**Poisson's ratio and elastic constant C11 of crystals of space group Fm-3m**

The following table gives the Poisson's ratio and elastic constant C11 for 10 crystals of space group Fm-3m. Every entry is the result of an LDA calculation performed with SIESTA 5.4.2.

| crystal | Poisson's ratio | C11 (GPa) |
|---|---|---|
| K2InAgCl6 | 0.41 | 72 |
| TiSnCl6 | 0.38 | 96 |
| TiSnBr6 | 0.37 | 79 |
| Cs2CdPbI6 | 0.33 | 50 |
| Cs2InAgCl6 | 0.33 | 70 |
| Sr2CaMoO6 | 0.32 | 306 |
| Ba2CaMoO6 | 0.26 | 276 |
| Ba2LiBrO6 | 0.26 | 160 |
| Ba2NaBrO6 | 0.24 | 192 |
| Sr2VAlO6 | 0.23 | 343 |

Looking down the table, I see that the crystals with a higher elastic constant C11 mostly show a lower Poisson's ratio. I note an exception in TiSnCl6 and Cs2CdPbI6. Although TiSnCl6 has a higher elastic constant C11 (96 GPa) than Cs2CdPbI6 (50 GPa), its Poisson's ratio of 0.38 is higher than the 0.33 found for Cs2CdPbI6.

A further exception concerns Sr2CaMoO6 and Ba2NaBrO6: Sr2CaMoO6 has the higher elastic constant C11 (306 GPa against 192 GPa), yet its Poisson's ratio of 0.32 is higher than the 0.24 of Ba2NaBrO6. The elastic constant C11 ranges from 50 GPa for Cs2CdPbI6 to 343 GPa for Sr2VAlO6. The 5 crystals that contain oxygen have a mean elastic constant C11 of 255 GPa, the others one of 73 GPa. Calculations of this kind do not show whether all of these crystals can be made, and some of them exist only on paper.